Here we list band gap, work function and mean nearest-neighbour distance for 11 films that contain lead. The calculations used r2SCAN and were run in the unnamed code.

| crystal | crystal structure | film | band gap (eV) | work function (eV) | mean nearest-neighbour distance (Å) |
|---|---|---|---|---|---|
| YPb3(111) | Cu3Au type | 11.3 Å | 0.000 | 3.720 | 3.22 |
| La3Pb7(100) | Cmmm | 9.5 Å | 0.000 | 3.494 | 3.27 |
| YScPb(100) | I4/mmm | 6.7 Å | 0.000 | 3.498 | 3.13 |
| SiSn2Pb(010) | P2_1/m | 4.4 Å | 0.000 | 4.169 | 2.77 |
| ThPb(11-20) | R-3m | 7.0 Å | 0.000 | 3.165 | 3.31 |
| Th2Sn3Pb3(111) | – | 11 Å, Sn at the surface | 0.000 | 3.826 | 3.23 |
| Ti5Pb2Sb8(101) | – | 11 Å, Pb at the surface | 0.000 | 3.990 | 2.79 |
| PbBi(110) | P4/mmm | 5.0 Å | 0.000 | 3.586 | 3.21 |
| Si3Sn2Pb3(11-20) | P3m1 | 6.6 Å | 0.000 | 4.343 | 2.67 |
| SnPb2Se3(100) | Immm | 10.7 Å | 0.000 | 4.123 | 2.90 |
| PbTe(11-20) | – | 11 Å, Pb at the surface | 0.000 | 4.367 | 3.15 |

Sorting by work function roughly reverses the order by mean nearest-neighbour distance. Crystals with a larger work function mostly have a smaller mean nearest-neighbour distance. The trend does not hold for Th2Sn3Pb3(111) and YScPb(100). Work function: 3.826 eV for Th2Sn3Pb3(111), 3.498 eV for YScPb(100). Mean nearest-neighbour distance: 3.23 Å for Th2Sn3Pb3(111), 3.13 Å for YScPb(100). So Th2Sn3Pb3(111) has the larger work function, but its mean nearest-neighbour distance is larger. This also happens for PbTe(11-20) and Ti5Pb2Sb8(101). PbTe(11-20) has a larger work function than Ti5Pb2Sb8(101) (4.367 eV vs. 3.990 eV). Its mean nearest-neighbour distance is still larger than that of Ti5Pb2Sb8(101) (3.15 Å vs. 2.79 Å). The largest mean nearest-neighbour distance belongs to ThPb(11-20) (3.31 Å). The smallest mean nearest-neighbour distance belongs to Si3Sn2Pb3(11-20) (2.67 Å).